We computed the change in volume per atom and distance to the site's neighbours of 9 point defects in crystals that contain lithium at the PBEsol level in Quantum ESPRESSO, and the table gathers the values.

<table>
<tr><th>crystal</th><th>crystal structure</th><th>defect</th><th>change in volume (%)</th><th>mean distance to neighbours (Å)</th></tr>
<tr><td>Li2NbCo3O8</td><td>P6_3mc</td><td>Sn-doped, cell of 28 atoms</td><td>4.759</td><td>2.06</td></tr>
<tr><td>LiH2N</td><td>I-4</td><td>25% C</td><td>4.143</td><td>1.12</td></tr>
<tr><td>LiInO2</td><td>I4_1/amd</td><td>25% Ni, +1.2% biaxial strain in the (001) plane</td><td>3.460</td><td>2.28</td></tr>
<tr><td>LiNbO2</td><td>Cmcm</td><td>25% N, −1% biaxial strain in the (11-20) plane</td><td>2.091</td><td>2.08</td></tr>
<tr><td>Li2CdPd</td><td>Heusler</td><td>12.5% In</td><td>0.343</td><td>2.69</td></tr>
<tr><td>Li2CdPb</td><td>Heusler</td><td>Mg-doped, cell of 32 atoms</td><td>0.273</td><td>2.97</td></tr>
<tr><td>LiPt7</td><td>Fm-3m</td><td>Cu-doped, cell of 32 atoms</td><td>-0.592</td><td>2.71</td></tr>
<tr><td>Li</td><td>bcc</td><td>Zr-doped, cell of 54 atoms</td><td>-1.131</td><td>3.03</td></tr>
<tr><td>LiBeCuIr</td><td>F-43m</td><td>25% Ni</td><td>-1.456</td><td>2.37</td></tr>
</table>

As a rule, though not a strict one, the distance to the site's neighbours decreases as the change in volume per atom increases. One departure concerns Mg-doped Li2CdPb and LiBeCuIr with 25% Ni. With 0.273 %, Mg-doped Li2CdPb has a larger change in volume per atom than LiBeCuIr with 25% Ni with -1.456 %, but its distance to the site's neighbours is larger: 2.97 Å compared with 2.37 Å.